**Surface energy, ionisation energy, band gap and electron affinity of films with (001) faces: calculated values**

This exercise uses calculated data for 11 films with (001) faces. The table gives surface energy, ionisation energy, band gap and electron affinity, obtained with PBE in GPAW 26.7.0.

| crystal | crystal structure | film | surface energy (J/m²) | ionisation energy (eV) | band gap (eV) | electron affinity (eV) |
|---|---|---|---|---|---|---|
| BaSe(001) | rock salt | 10.0 Å | 0.287 | 4.229 | 2.0 | 2.26 |
| SrO(001) | rock salt | 15.6 Å | 0.508 | 3.594 | 2.5 | 1.14 |
| HfO2(001) | P2_1/c | 5.3 Å | 1.202 | 7.055 | 4.3 | 2.77 |
| Al2O3(001) | C2/m | 11.0 Å | 1.433 | 6.568 | 2.7 | 3.87 |
| NaCl(001) | rock salt | 11.2 Å | 0.141 | 6.752 | 5.0 | 1.75 |
| SiGeO4(001) | P2_1/c | 7.0 Å | 1.390 | 7.199 | 2.9 | 4.27 |
| HfNF(001) | P-1 | 5.3 Å | 1.137 | 5.088 | 2.2 | 2.90 |
| Ta3N5(001) | Cmcm | 10.3 Å | 1.640 | 4.809 | 1.2 | 3.58 |
| TiCu4S4(001) | I-42m | 10.7 Å | 0.256 | 5.569 | 0.9 | 4.66 |
| ZnP2(001) | P2_1/c | 3.7 Å | 0.524 | 5.363 | 0.9 | 4.48 |
| SrLaI4(001) | C2/c | 6.2 Å | 0.210 | 2.952 | 0.4 | 2.58 |

Next we compare the ionisation energy with the band gap. Crystals with a higher ionisation energy mostly have a larger band gap as well. An example against the trend is TiCu4S4(001) compared with SrO(001). With 5.569 eV against 3.594 eV, TiCu4S4(001) has the higher ionisation energy. Its band gap, however, is smaller: 0.9 eV against 2.5 eV. Consider only the 4 crystals that contain oxygen. Their mean band gap comes to 3.1 eV. The remaining crystals give a mean of 1.8 eV.